# Calculated mean nearest-neighbour distance and surface energy of films that contain phosphorus

In this experiment the mean nearest-neighbour distance and surface energy of 9 films that contain phosphorus were computed with WC, and SIESTA was used for all runs. The table collects the results.

\begin{tabular}{lrrrr}
\hline
crystal & crystal structure & film & mean nearest-neighbour distance (Å) & surface energy (J/m²) \\
\hline
InBP2(11-20) & R3m & 5.5 Å & 2.0934 & 0.3 \\
NiSi2P3(100) & Imm2 & 5.2 Å & 2.2243 & 1.1 \\
In2PN(11-20) & P3m1 & 7.8 Å & 2.2292 & 0.5 \\
Al3As2P(010) & Imm2 & 6.0 Å & 2.4145 & 0.9 \\
LiZnP(110) & half-Heusler & 14.2 Å & 2.4441 & 0.8 \\
GaInAsP(11-20) & R3m & 6.1 Å & 2.4554 & 0.6 \\
GaIn2P3(100) & I-4m2 & 8.1 Å & 2.4580 & 0.7 \\
Li2ZnCdP2(11-20) & R3m & 6.3 Å & 2.4742 & 0.7 \\
Cs4PF(100) & Pmn2\_1 & 8.5 Å & 2.8990 & 0.3 \\
\hline
\end{tabular}

The mean nearest-neighbour distance and the surface energy show no clear relation in this table. The mean nearest-neighbour distance spans from 2.0934 Å for InBP2(11-20) to 2.8990 Å for Cs4PF(100). With a mean nearest-neighbour distance of 2.2243 Å for NiSi2P3(100) and 2.2292 Å for In2PN(11-20), the two crystals are almost alike in this respect, yet their surface energy differs markedly, 1.1 J/m² compared with 0.5 J/m².